The band gap, density and formation energy shown here for 19 crystals that contain scandium were obtained by calculation, with r2SCAN as the method and VASP 6.6.1 as the program.

| crystal | band gap (eV) | density (g/cm³) | formation energy (eV/atom) |
|---|---|---|---|
| Sc2PbB2S7 (R32) | 2.52 | 2.5 | -1.0146 |
| ScAl4Ga2InP8 (Pm) | 1.39 | 3.1 | -0.6620 |
| Sc2AlInN4 (P3m1) | 2.11 | 4.4 | -1.3304 |
| YSc5N6 (P-3m1) | 0.33 | 4.6 | -2.1532 |
| YScO3 (cubic perovskite) | 2.85 | 4.7 | -3.3956 |
| ScZn2PN4 (I-4) | 2.57 | 4.8 | -0.9175 |
| LuScS3 (Pnma) | 1.98 | 4.9 | -2.1441 |
| ScSe (rock salt) | 0.00 | 5.0 | -1.8082 |
| Sc3Ga2In2AsN8 (Pm) | 0.00 | 5.2 | -0.7327 |
| ScGaN2 (P4/mmm) | 0.00 | 5.6 | -1.1159 |
| Sc3AlIn2N6 (Pmm2) | 1.47 | 5.8 | -1.2261 |
| LaLuSc2O6 (P-3m1) | 3.54 | 5.9 | -3.7861 |
| LaScCdO4 (I4mm) | 1.29 | 5.9 | -2.4842 |
| ThSc3As4 (Pm-3m) | 0.00 | 6.0 | -1.5337 |
| ScIn5N6 (P-4m2) | 0.42 | 6.3 | -0.4059 |
| ScNbRu2Si2 (Pmn2_1) | 0.00 | 7.2 | -0.8268 |
| ScTaPb2O6 (Pmm2) | 2.95 | 8.8 | -2.6052 |
| ScTaPb2O6 (Fm-3m) | 3.06 | 9.1 | -2.6093 |
| LuSc3Os8 (P3m1) | 0.00 | 15.1 | -0.4439 |

Between the band gap and the density there is no clear relation in this table. Of all the crystals listed, LuSc3Os8 has the highest density (15.1 g/cm³) and Sc2PbB2S7 the lowest (2.5 g/cm³). Among the crystals, 3 contain lutetium. Their mean density is 8.6 g/cm³, whereas that of the others is 5.6 g/cm³.